Calculations with Stillinger-Weber in LAMMPS 22 Jul 2025 give the Young's modulus, mean nearest-neighbour distance and bulk modulus of the 16 crystals of four elements shown in the table. Note on the columns: the mean atomic mass is obtained from the formula, not from the calculations.

| crystal | structure | Young's modulus (GPa) | mean nearest-neighbour distance (Å) | bulk modulus (GPa) | mean atomic mass (u) |
|---|---|---|---|---|---|
| Cd2Hg2Te3Se | R3m | 47.94 | 2.732 | 44.53 | 135.97 |
| ZnHg3Te3S | Pmm2 | 45.62 | 2.597 | 49.53 | 135.25 |
| Hg5TeSeS3 | R3m | 51.26 | 2.576 | 57.51 | 130.57 |
| Cd2HgSe2S | P3m1 | 73.78 | 2.575 | 55.39 | 102.57 |
| Cd8Te4SeS3 | P3m1 | 65.54 | 2.611 | 48.45 | 99.05 |
| Cd4TeSe2S | Pm | 73.78 | 2.599 | 51.77 | 95.91 |
| Cd6Te2SeS3 | Cm | 74.80 | 2.591 | 52.21 | 92.07 |
| Zn3Cd2HgSe6 | P3m1 | 71.16 | 2.507 | 59.85 | 91.28 |
| Cd4TeSeS2 | Pmm2 | 78.37 | 2.587 | 53.63 | 90.04 |
| Cd5HgSe2S4 | P3m1 | 86.74 | 2.540 | 59.21 | 87.40 |
| ZnCd3Se3S | Pm | 84.15 | 2.502 | 59.63 | 83.95 |
| Zn6CdHgSe8 | Cm | 71.51 | 2.469 | 62.18 | 83.57 |
| ZnCd3HgS5 | Cm | 85.27 | 2.457 | 64.58 | 76.35 |
| Zn2Cd4Se3S3 | Pm | 91.24 | 2.472 | 65.16 | 76.12 |
| Zn4TeSe2S | Aem2 | 87.50 | 2.443 | 76.00 | 72.39 |
| Zn2CdHgS4 | R3m | 85.83 | 2.397 | 82.05 | 71.50 |

The mean nearest-neighbour distance ranges from 2.397 Å for Zn2CdHgS4 to 2.732 Å for Cd2Hg2Te3Se. As a rule, though not without exception, a crystal with a higher bulk modulus has a smaller mean nearest-neighbour distance. Compare Hg5TeSeS3 and Cd2HgSe2S: the bulk modulus is 57.51 GPa for Hg5TeSeS3 and 55.39 GPa for Cd2HgSe2S, so Hg5TeSeS3 has the higher bulk modulus. Its mean nearest-neighbour distance, however, is larger: 2.576 Å against 2.575 Å.